Elastic constant C44, volume per atom and elastic constant C11 of crystals that contain phosphorus

The table below gathers 15 crystals that contain phosphorus and gives their elastic constant C44, volume per atom and elastic constant C11, all calculated with PBEsol in VASP 6.6.1.

```json
[
  {"crystal": "InB2AsP2", "structure": "I-4m2", "C44 (GPa)": 83.49, "volume per atom (Å³)": 16.1, "C11 (GPa)": 209.1},
  {"crystal": "BaZrP2O8", "structure": "P-3m1", "C44 (GPa)": 43.31, "volume per atom (Å³)": 15.1, "C11 (GPa)": 161.6},
  {"crystal": "LiNi2P2", "structure": "I4/mmm", "C44 (GPa)": 44.05, "volume per atom (Å³)": 12.6, "C11 (GPa)": 214.9},
  {"crystal": "Ga5SbAs2P2", "structure": "I-4m2", "C44 (GPa)": 53.35, "volume per atom (Å³)": 22.7, "C11 (GPa)": 136.8},
  {"crystal": "ZnSnP2", "structure": "I-42d", "C44 (GPa)": 53.50, "volume per atom (Å³)": 22.3, "C11 (GPa)": 108.1},
  {"crystal": "KSnPBr2", "structure": "P-6m2", "C44 (GPa)": 10.08, "volume per atom (Å³)": 31.7, "C11 (GPa)": 36.1},
  {"crystal": "InB3P4", "structure": "I-42m", "C44 (GPa)": 110.58, "volume per atom (Å³)": 14.3, "C11 (GPa)": 225.4},
  {"crystal": "NbP", "structure": "NiAs type", "C44 (GPa)": 225.31, "volume per atom (Å³)": 15.7, "C11 (GPa)": 261.5},
  {"crystal": "Al5GaP2N4", "structure": "P31m", "C44 (GPa)": 64.01, "volume per atom (Å³)": 13.4, "C11 (GPa)": 245.4},
  {"crystal": "Al5BiP4", "structure": "I-4", "C44 (GPa)": 52.32, "volume per atom (Å³)": 22.2, "C11 (GPa)": 120.6},
  {"crystal": "TlSiP", "structure": "R3m", "C44 (GPa)": 29.48, "volume per atom (Å³)": 24.4, "C11 (GPa)": 108.4},
  {"crystal": "NbP2", "structure": "I4/mmm", "C44 (GPa)": 78.84, "volume per atom (Å³)": 14.0, "C11 (GPa)": 335.2},
  {"crystal": "AlP", "structure": "rock salt", "C44 (GPa)": 35.70, "volume per atom (Å³)": 16.0, "C11 (GPa)": 206.7},
  {"crystal": "GaPO4", "structure": "I-4", "C44 (GPa)": 17.80, "volume per atom (Å³)": 15.1, "C11 (GPa)": 55.7},
  {"crystal": "Ga3InP4", "structure": "I-42m", "C44 (GPa)": 59.72, "volume per atom (Å³)": 21.3, "C11 (GPa)": 122.3}
]
```

At one end of the range stands NbP, whose elastic constant C44 of 225.31 GPa is the highest here. At the other end is KSnPBr2, with 10.08 GPa. Broadly speaking, a higher elastic constant C44 goes hand in hand with a higher elastic constant C11 in this table. ZnSnP2 and AlP go against the tendency: ZnSnP2 has the higher elastic constant C44 of the two (53.50 GPa against 35.70 GPa), while its elastic constant C11 is lower (108.1 GPa against 206.7 GPa). A second exception involves Ga3InP4 and LiNi2P2: Ga3InP4 has the higher elastic constant C44, 59.72 GPa against 44.05 GPa, yet its elastic constant C11 is lower, at 122.3 GPa compared with 214.9 GPa for LiNi2P2.